# Mean nearest-neighbour distance, energy above the bulk and layer spacing of sheets that contain bromine

The values below are calculated, not measured. They give the mean nearest-neighbour distance, energy above the bulk and layer spacing of 6 sheets that contain bromine, from r2SCAN+rVV10 runs in VASP 6.6.1.

```
crystal	form	mean nearest-neighbour distance (Å)	energy above the bulk (J/m²)	layer spacing (Å)
PbIBr	3 layers	3.10	0.18	6.7160
PbBr2	3 layers	3.03	0.16	6.5222
FeBr2	4 layers	2.60	0.24	6.2326
NiBr2	2 layers	2.54	0.24	6.1870
CrBr3	2 layers	2.50	0.23	6.1474
CrSBr	2 layers	2.43	0.25	8.0159
```

In this table, the mean nearest-neighbour distance and the layer spacing show no clear relation. Of all crystals here, CrSBr has the largest layer spacing. Its value is 8.0159 Å. The smallest layer spacing belongs to CrBr3, with 6.1474 Å.